## Formation energy and volume per atom across crystals that contain barium

This table holds calculated values of the formation energy and volume per atom for 12 crystals that contain barium. The calculations were done in the unnamed code at the r2SCAN+D3(BJ) level. The mean atomic mass is not a calculated result. It follows directly from the chemical formula.

```
crystal	formation energy (eV/atom)	mean atomic mass (u)	volume per atom (Å³)
Ba2TaAlO6 (Fm-3m)	-3.3523	57.9	12.56
BaSrHf2O6 (Pmc2_1)	-3.6879	67.8	14.07
Ba2YSbO6 (Fm-3m)	-3.0172	58.1	14.86
Ba3SrO8 (Immm)	-2.1314	52.3	15.79
Ba2LaSbO6 (Fm-3m)	-2.9078	63.1	16.13
BaSnSO2 (P4/mmm)	-1.9031	64.0	17.65
Ba2Sr2CaO5 (Cm)	-2.9444	57.0	17.94
BaSnSeO2 (P4/mmm)	-1.6954	73.4	19.01
BaCu2As2 (I4/mmm)	-0.6141	82.9	20.25
BaBiClO2 (Cmcm)	-2.2905	82.8	21.63
BaSnTeO2 (P4/mmm)	-1.2755	83.1	21.78
BaAgBi (P6_3/mmc)	-0.7829	151.4	32.67
```

There is a general tendency for the volume per atom to be larger in crystals whose formation energy is higher. Compare Ba3SrO8 with Ba2Sr2CaO5. Although the formation energy of Ba3SrO8 (-2.1314 eV/atom) is higher than that of Ba2Sr2CaO5 (-2.9444 eV/atom), the volume per atom of Ba3SrO8 (15.79 Å³) is smaller than that of Ba2Sr2CaO5 (17.94 Å³). Consider BaSnSO2 -1.9031 eV/atom, BaSnSeO2 -1.6954 eV/atom, BaSnTeO2 -1.2755 eV/atom. Here a single element is replaced by the one below it in the same group, and each time the formation energy increases.